Below are shear modulus, mean nearest-neighbour distance and formation energy for 18 crystals of space group P2/m. All values come from PET-OMat-S calculations run in UPET.

| crystal | shear modulus (GPa) | mean nearest-neighbour distance (Å) | formation energy (eV/atom) |
|---|---|---|---|
| CrMoC2S2 | 81.6 | 2.06 | 0.522 |
| Y2Fe3Ru3Si4 | 83.4 | 2.49 | -0.609 |
| Cu2AgRh | 47.9 | 2.67 | 0.157 |
| Hf5NbN6 | 131.1 | 2.24 | -1.683 |
| HfNb5 | 19.9 | 2.84 | 0.034 |
| Co2Cu | 71.7 | 2.47 | 0.135 |
| TiWCN | 144.9 | 2.13 | -0.674 |
| CrMoSb4 | 34.6 | 2.72 | 0.162 |
| HfTi2CrN4 | 137.1 | 2.14 | -1.422 |
| ScAl2InN4 | 131.6 | 2.12 | -0.944 |
| Sn6TeSe2S3 | 22.1 | 2.97 | -0.374 |
| FeNiP4 | 99.2 | 2.23 | -0.460 |
| W2Si3Ge | 147.0 | 2.61 | -0.211 |
| Mg5Hg | 15.4 | 3.03 | -0.074 |
| MnFe2Pt3 | 78.4 | 2.65 | -0.274 |
| ZrHf2C2N | 170.5 | 2.30 | -1.316 |
| Fe3Co8Pd | 70.5 | 2.48 | 0.018 |
| Al3CoNi2 | 69.5 | 2.48 | -0.624 |

No crystal in the table exceeds the shear modulus of ZrHf2C2N, 170.5 GPa, and none falls below that of Mg5Hg, 15.4 GPa. For most crystals, the larger the mean nearest-neighbour distance, the lower the shear modulus. Compare W2Si3Ge and CrMoC2S2. With 2.61 Å, the mean nearest-neighbour distance of W2Si3Ge is larger than the 2.06 Å of CrMoC2S2, yet its shear modulus, 147.0 GPa, is higher than 81.6 GPa. The tendency likewise fails for ZrHf2C2N and ScAl2InN4. With 2.30 Å against 2.12 Å, ZrHf2C2N has the larger mean nearest-neighbour distance, while its shear modulus (170.5 GPa) is higher than that of ScAl2InN4 (131.6 GPa). Splitting the table by whether the crystals contain nitrogen gives a mean shear modulus of 143.0 GPa for those 5 and 64.7 GPa for the others.